We calculate mean nearest-neighbour distance and formation energy for 19 crystals that contain molybdenum with r2SCAN, using VASP, and list them below.

```
crystal      structure  mean nearest-neighbour distance (Å)  formation energy (eV/atom)
WMo3              R-3m                                2.735                      -0.001
NbMo              Cmmm                                2.768                      -0.085
Mo2AsP            Pmm2                                2.474                      -0.485
Mo3Sb7           Im-3m                                2.811                      -0.003
CaMoN2        P6_3/mmc                                2.203                      -1.111
Ti3Cu5Mo2         P3m1                                2.631                       0.199
NbMo3           P2_1/m                                2.636                       0.262
Mo3SiGe5            C2                                2.614                      -0.104
Ta2Nb2VMoN6        P-6                                2.058                      -1.133
Ta2MoC3           C2/m                                2.198                      -0.451
Mo2SiGe3            Pm                                2.566                      -0.211
Cr5Mo3          P4/mmm                                2.546                       0.255
Mo3Si            Pm-3n                                2.516                      -0.325
Zr3Mo3C2N4        P3m1                                2.236                      -0.754
WMo3Si8           C2/m                                2.585                      -0.424
AlCuMo2S8           P2                                2.335                      -0.493
NbIr2MoSi2      Pmn2_1                                2.458                      -0.753
NbV8MoSi6        I-42m                                2.448                      -0.547
Co4CuIrWMo          Pm                                2.501                       0.115
```

Of all entries, Ta2Nb2VMoN6 shows the smallest mean nearest-neighbour distance, 2.058 Å, and Mo3Sb7 the largest mean nearest-neighbour distance, 2.811 Å. As a rule, where the mean nearest-neighbour distance is larger, the formation energy is higher too. Compare NbMo with Cr5Mo3: the mean nearest-neighbour distance of NbMo is larger at 2.768 Å (against 2.546 Å), but its formation energy of -0.085 eV/atom is lower than the 0.255 eV/atom of Cr5Mo3. Another case: Mo3SiGe5 shows a larger mean nearest-neighbour distance than Co4CuIrWMo does (2.614 Å and 2.501 Å), and still its formation energy, at -0.104 eV/atom, is lower than the 0.115 eV/atom of Co4CuIrWMo. The formation energy of Cr5Mo3, 0.255 eV/atom, differs clearly from that of Mo3Si, -0.325 eV/atom, although their mean nearest-neighbour distances are close (2.546 Å and 2.516 Å).